**Calculated mean nearest-neighbour distance and density of states near the Fermi level of sheets that contain copper**

The entries of the following table give the mean nearest-neighbour distance and density of states near the Fermi level of 7 sheets that contain copper, as computed with PBE+D3(BJ) in the unnamed plane-wave code.

```
crystal             form  mean nearest-neighbour distance (Å)  DOS within 0.2 eV of the Fermi level (states/eV per atom)
CuBr2           2 layers                                2.415                                                      0.685
Cu2TeS          4 layers                                2.373                                                      0.617
Cu2TeSe         3 layers                                2.482                                                      0.425
CuSnO2          4 layers                                2.022                                                      0.329
ZnCuAsBr    single layer                                2.422                                                      0.248
CuSn3O4         2 layers                                2.073                                                      0.217
Ca2CuBr2O2  single layer                                2.391                                                      0.120
```

Neither a rising nor a falling tendency of the mean nearest-neighbour distance with the density of states near the Fermi level can be made out in these data. The mean nearest-neighbour distance ranges from 2.022 Å for CuSnO2 to 2.482 Å for Cu2TeSe.